### Effective electron mass and effective hole mass for a set of crystals of three elements

Below you will find 12 crystals of three elements with their effective electron mass and effective hole mass, all of them computed with rev-vdW-DF2 in VASP. These values were computed on structures that had already been relaxed with PBEsol.

\begin{tabular}{lrrr}
\hline
crystal & structure & electron mass (mₑ) & hole mass (mₑ) \\
\hline
ScInN2 & Pmmn & 0.870 & 0.579 \\
TiNiSi & half-Heusler & 0.858 & 1.154 \\
ZnPbS2 & R3m & 0.475 & 0.599 \\
ZnPbSe2 & R3m & 0.433 & 0.465 \\
MgGa2Te4 & I-4 & 0.388 & 0.278 \\
ZnPbTe2 & R3m & 0.376 & 0.384 \\
ScInN2 & R3m & 0.206 & 0.950 \\
MgGa2Se4 & I-4 & 0.170 & 0.381 \\
Mg3CdTe4 & Pm & 0.152 & 0.415 \\
InAlN2 & R3m & 0.136 & 0.352 \\
ScIn5N6 & Cm & 0.085 & 0.251 \\
Ga3AlAs4 & I-42m & 0.042 & 0.104 \\
\hline
\end{tabular}

As a rule, a larger effective electron mass goes with a larger effective hole mass in this table, with some exceptions. MgGa2Te4 and Mg3CdTe4 go against this. The effective electron mass of MgGa2Te4 is larger (0.388 mₑ against 0.152 mₑ), but its effective hole mass is smaller than that of Mg3CdTe4 (0.278 mₑ against 0.415 mₑ). A further case is ZnPbSe2 compared with ScInN2 (R3m). Their effective electron mass values are 0.433 mₑ and 0.206 mₑ, so the larger effective electron mass belongs to ZnPbSe2, while their effective hole mass values are 0.465 mₑ and 0.950 mₑ, which means the effective hole mass of ZnPbSe2 is smaller. In the series ZnPbS2 0.599 mₑ, ZnPbSe2 0.465 mₑ, ZnPbTe2 0.384 mₑ, only one element changes, moving down a group of the periodic table, and the effective hole mass falls at every step.